Crystals of space group C2/m: volume per atom and density

We use SIESTA 5.4.2 to calculate, with PBE, the volume per atom and density of 8 crystals of space group C2/m. The table collects the results.

```
crystal,volume per atom (Å³),density (g/cm³)
Pt3Ge,15.775,17.3
NiAu,14.305,14.8
TiW5N6,10.788,13.5
Hf4CN3,12.051,13.2
CuAu2Sn3,22.301,10.1
InAgO,20.771,6.4
Pb2BiPS6,23.917,5.9
Na,36.838,1.0
```

The volume per atom and the density mostly move in opposite directions in this table. Pt3Ge and TiW5N6 break the tendency. The volume per atom is larger for Pt3Ge (15.775 Å³, against 10.788 Å³), while the density is higher for Pt3Ge (17.3 g/cm³, against 13.5 g/cm³).

Although Pt3Ge has more volume per atom than TiW5N6, its atoms are heavier on average: 164.5 u compared with 87.6 u. Density is mean atomic mass over volume per atom, so this mass difference makes Pt3Ge the denser crystal. The volume per atom is largest for Na and smallest for TiW5N6: 36.838 Å³ against 10.788 Å³.